### Results for films that contain iridium: surface energy and mean nearest-neighbour distance

The table lists 17 films that contain iridium with their surface energy and mean nearest-neighbour distance. We calculated these values with MACE-MPA-0, using MACE 0.3.16.

```
crystal          crystal structure    film  surface energy (J/m²)  mean nearest-neighbour distance (Å)
Sc2PtIr(110)                P4/mmm   9.1 Å                    1.3                                2.749
Al3Ir(111)              Cu3Au type   8.9 Å                    0.9                                2.685
VIr(110)                    P4/mmm   9.6 Å                    2.9                                2.643
MgMn2Ir(100)                  Ama2   9.0 Å                    1.3                                2.616
IrRu(110)                   P4/mmm   7.7 Å                    2.8                                2.591
Ir6Ru(100)                    C2/m   4.2 Å                    3.0                                2.583
CuIr(11-20)                WC type   6.6 Å                    2.1                                2.559
CoIr(001)                     C2/m  17.3 Å                    2.7                                2.550
Al2CoIr(110)               Heusler  16.5 Å                    1.9                                2.522
Al4CuIr(100)                  I422   9.1 Å                    1.6                                2.515
Al3PtIr(11-20)                P3m1   6.3 Å                    1.4                                2.501
TaIrSi2(100)                Pmn2_1   4.1 Å                    1.2                                2.457
Co3IrRu(110)                  I4mm   7.4 Å                    2.5                                2.431
Ti2NiIrSi2(100)             Pmn2_1   3.7 Å                    2.2                                2.403
NiIrGe2(100)                Pmn2_1   5.4 Å                    1.4                                2.402
TiIrO4(010)                   Cmmm  13.0 Å                    0.6                                1.960
PtIrO4(100)                P-42_1m   6.9 Å                    1.4                                1.959
```

At 3.0 J/m², Ir6Ru(100) shows the highest surface energy of the set. TiIrO4(010) shows the lowest, with 0.6 J/m². Knowing the surface energy of a crystal here does not indicate its mean nearest-neighbour distance in any clear way. We separate the 3 crystals that contain ruthenium from the rest. Their mean surface energy is 2.8 J/m², against 1.6 J/m² for the others.